**Computed lattice parameter a, minimum optical phonon frequency and maximum zone-centre phonon frequency without LO shift of crystals with the rutile structure**

We calculated lattice parameter a, minimum optical phonon frequency and maximum zone-centre phonon frequency without LO shift for 6 crystals with the rutile structure. The runs used RPBE in SIESTA. Results are in the table.

```
crystal   a (Å)  min. optical phonon at Γ (cm⁻¹)  max. phonon at Γ, no LO shift (cm⁻¹)
IrO2     4.5554                            169.6                                704.22
RuO2     4.5617                            181.3                                667.00
SnO2     4.9114                             84.5                                674.74
CoF2     4.7993                             60.7                                436.04
VF2      4.9139                             71.7                                423.18
NiF2     4.7902                             31.4                                468.57
```

The lattice parameter a ranges from 4.5554 Å for IrO2 to 4.9139 Å for VF2. Crystals with a larger lattice parameter a mostly have a lower maximum zone-centre phonon frequency without LO shift. The trend fails for SnO2 and NiF2. Of the two, SnO2 has the larger lattice parameter a, at 4.9114 Å against 4.7902 Å. Yet its maximum zone-centre phonon frequency without LO shift of 674.74 cm⁻¹ is higher than the 468.57 cm⁻¹ of NiF2. Mean lattice parameter a: 4.6762 Å for the 3 crystals that contain oxygen, 4.8345 Å for the rest. A similar lattice parameter a does not mean a similar maximum zone-centre phonon frequency without LO shift. SnO2 and VF2 show 4.9114 Å and 4.9139 Å, but 674.74 cm⁻¹ and 423.18 cm⁻¹.